This table gives effective electron mass and band gap for 13 crystals that contain gallium, all values calculated with RPBE in SIESTA. All structures are those obtained by prior relaxation with PBEsol.

```
crystal       structure  electron mass (mₑ)  band gap (eV)
Al2GaBiO6            Pm               2.668          2.372
ScGaO3              R32               0.478          4.027
GaCuO2         P6_3/mmc               0.455          1.069
ScAl2GaO6            Pm               0.423          3.528
ScGaIn2O6            R3               0.287          2.530
AlGa2InO6            R3               0.255          2.793
InGaZnO4            R3m               0.212          1.514
Al2Ga3InN6           Cm               0.201          1.959
AlGa6As4P3          R3m               0.197          1.189
AlGaIn4P6          P3m1               0.155          0.731
Al4Ga4Sb3As5         Pm               0.091          0.405
Al2Ga5As6P          R3m               0.075          1.172
AlGaIn4N6          P3m1               0.072          0.356
```

The effective electron mass broadly follows the band gap: crystals whose band gap is larger mostly have a larger effective electron mass. Al2Ga3InN6 departs from this: its band gap is larger than that of GaCuO2 (1.959 eV against 1.069 eV), yet its effective electron mass is smaller (0.201 mₑ against 0.455 mₑ). The mean band gap is 3.362 eV for the 3 crystals that contain scandium and 1.356 eV for the remainder.